# Maximum atomic spin moment and gap between filled and empty levels for a set of point defects in crystals that contain aluminium

The data set covers 7 point defects in crystals that contain aluminium. For each of them it gives the maximum atomic spin moment and gap between filled and empty levels, calculated with PBEsol using CP2K 2026.2. For the crystal structures, a prior relaxation with r2SCAN was used.

```
crystal    crystal structure                                            defect  max. spin moment of an atom (μB)  gap between filled and empty levels (eV)
Al2CdSe4                 I-4        Al vacancy (site 1 of 2), cell of 34 atoms                             0.454                                     0.347
Al4CdO7                 C2/c                                          12.5% Hg                             0.202                                     0.293
Mg2AlAgS4              I-42m                        Cu-doped, cell of 40 atoms                             0.345                                     0.216
Al5As2P3               I-4m2                      As vacancy, cell of 49 atoms                             0.193                                     0.100
Al2SiO5                  P-1                        Cd-doped, cell of 32 atoms                             0.379                                     0.052
AlBAs2            I2_12_12_1  B-on-As antisite (site 1 of 3), cell of 32 atoms                             0.000                                     0.000
LaAlO3                  R-3c                        Cu-doped, cell of 70 atoms                             0.000                                     0.000
```

As a tendency, maximum atomic spin moment and gap between filled and empty levels rise together. Entries with a larger maximum atomic spin moment generally show a larger gap between filled and empty levels. Against this tendency, Cd-doped Al2SiO5 has a larger maximum atomic spin moment than Al4CdO7 with 12.5% Hg (0.379 μB against 0.202 μB) but a smaller gap between filled and empty levels (0.052 eV against 0.293 eV).